We calculated the maximum atomic spin moment and maximum gap near the Fermi level of 11 point defects in crystals that contain lithium with r2SCAN, running the calculations in VASP 6.6.1. The table gathers the results. The structures used here were relaxed beforehand with PBE, another method.

```json
[
  {"crystal": "Li2NbBiO6", "crystal structure": "R3", "defect": "Bi interstitial, cell of 41 atoms", "max. spin moment of an atom (μB)": 0.189, "max. gap near the Fermi level (eV)": 1.70},
  {"crystal": "Li5TaO5", "crystal structure": "C2/m", "defect": "20% F", "max. spin moment of an atom (μB)": 0.408, "max. gap near the Fermi level (eV)": 3.89},
  {"crystal": "LiHF2", "crystal structure": "R-3m", "defect": "S-doped, cell of 32 atoms", "max. spin moment of an atom (μB)": 0.551, "max. gap near the Fermi level (eV)": 5.13},
  {"crystal": "LiC", "crystal structure": "Immm", "defect": "Li vacancy, cell of 31 atoms", "max. spin moment of an atom (μB)": 0.088, "max. gap near the Fermi level (eV)": 3.70},
  {"crystal": "LiI", "crystal structure": "NiAs type", "defect": "Te-doped, cell of 48 atoms", "max. spin moment of an atom (μB)": 0.373, "max. gap near the Fermi level (eV)": 4.47},
  {"crystal": "LiNbMnO4", "crystal structure": "P4_322", "defect": "F-doped, cell of 28 atoms", "max. spin moment of an atom (μB)": 4.477, "max. gap near the Fermi level (eV)": 1.55},
  {"crystal": "Li2Si2O5", "crystal structure": "Ccc2", "defect": "B-doped, cell of 36 atoms", "max. spin moment of an atom (μB)": 0.563, "max. gap near the Fermi level (eV)": 5.04},
  {"crystal": "Li2MgMn3O8", "crystal structure": "R-3m", "defect": "Li-on-Mn antisite, cell of 28 atoms", "max. spin moment of an atom (μB)": 2.898, "max. gap near the Fermi level (eV)": 1.11},
  {"crystal": "LiTaO3", "crystal structure": "R3c", "defect": "Li-on-Ta antisite, cell of 40 atoms", "max. spin moment of an atom (μB)": 0.784, "max. gap near the Fermi level (eV)": 2.29},
  {"crystal": "Li5PCl2", "crystal structure": "P2/m", "defect": "Mg-doped, cell of 32 atoms", "max. spin moment of an atom (μB)": 0.109, "max. gap near the Fermi level (eV)": 0.90},
  {"crystal": "LiAsO3", "crystal structure": "R-3", "defect": "12.5% Sn", "max. spin moment of an atom (μB)": 0.088, "max. gap near the Fermi level (eV)": 3.57}
]
```

Start by finding the ends of the range. S-doped LiHF2 has the largest maximum gap near the Fermi level in the table, 5.13 eV, and Mg-doped Li5PCl2 has the smallest maximum gap near the Fermi level, 0.90 eV. It is worth checking whether maximum atomic spin moment and maximum gap near the Fermi level are related. In this table they show no clear connection.